**Fluorine-doped crystals: maximum gap near the Fermi level and substitution energy**

We ran PBEsol calculations in Quantum ESPRESSO 7.5 for 13 fluorine-doped crystals. The table shows the resulting maximum gap near the Fermi level and substitution energy.

```json
[
  {"crystal": "YClO", "crystal structure": "P4/nmm", "defect": "F-doped, cell of 24 atoms", "max. gap near the Fermi level (eV)": 4.38, "substitution energy (eV)": 1.995},
  {"crystal": "SiO2", "crystal structure": "rutile", "defect": "F-doped, cell of 24 atoms", "max. gap near the Fermi level (eV)": 4.26, "substitution energy (eV)": 4.548},
  {"crystal": "La2O3", "crystal structure": "P-3m1", "defect": "F-doped, +1.5% biaxial strain in the (0001) plane, cell of 30 atoms", "max. gap near the Fermi level (eV)": 3.39, "substitution energy (eV)": 0.435},
  {"crystal": "Mg5ZnO6", "crystal structure": "C2/m", "defect": "F-doped, cell of 24 atoms", "max. gap near the Fermi level (eV)": 2.80, "substitution energy (eV)": 1.647},
  {"crystal": "Mg4ZnO5", "crystal structure": "R-3m", "defect": "F-doped, cell of 40 atoms", "max. gap near the Fermi level (eV)": 2.77, "substitution energy (eV)": 1.358},
  {"crystal": "ZrTiPb2O6", "crystal structure": "P4mm", "defect": "F-doped, cell of 30 atoms", "max. gap near the Fermi level (eV)": 2.57, "substitution energy (eV)": 0.344},
  {"crystal": "MgZnO2", "crystal structure": "Pmmn", "defect": "F-doped, −2% biaxial strain in the (010) plane, cell of 32 atoms", "max. gap near the Fermi level (eV)": 2.32, "substitution energy (eV)": 1.382},
  {"crystal": "SiGeO4", "crystal structure": "Cmmm", "defect": "F-doped, cell of 24 atoms", "max. gap near the Fermi level (eV)": 2.16, "substitution energy (eV)": 2.240},
  {"crystal": "BaSrTi2O6", "crystal structure": "R3m", "defect": "F-doped, cell of 30 atoms", "max. gap near the Fermi level (eV)": 1.96, "substitution energy (eV)": -0.627},
  {"crystal": "GeO2", "crystal structure": "P4_12_12", "defect": "F-doped, cell of 24 atoms", "max. gap near the Fermi level (eV)": 1.93, "substitution energy (eV)": 0.969},
  {"crystal": "MgZn3O4", "crystal structure": "P3m1", "defect": "F-doped, cell of 32 atoms", "max. gap near the Fermi level (eV)": 1.05, "substitution energy (eV)": 0.311},
  {"crystal": "SiSn3O8", "crystal structure": "Cmmm", "defect": "F-doped, cell of 24 atoms", "max. gap near the Fermi level (eV)": 0.79, "substitution energy (eV)": 0.314},
  {"crystal": "K3AuO", "crystal structure": "Pm-3m", "defect": "F-doped, cell of 35 atoms", "max. gap near the Fermi level (eV)": 0.54, "substitution energy (eV)": -2.455}
]
```

F-doped K3AuO has the lowest substitution energy of all entries. F-doped SiO2 has the highest substitution energy. Compare the substitution energy and maximum gap near the Fermi level columns. Mostly, where the substitution energy is higher, the maximum gap near the Fermi level is larger too. Not all crystals follow it. F-doped SiGeO4 has a higher substitution energy than F-doped La2O3, 2.240 eV versus 0.435 eV. Its maximum gap near the Fermi level, however, is smaller: 2.16 eV versus 3.39 eV. Take the 3 crystals that contain silicon. On average, their substitution energy is 2.367 eV. The other crystals average 0.536 eV.

The defects are neutral. Their energies are for atoms exchanged with the pure elements.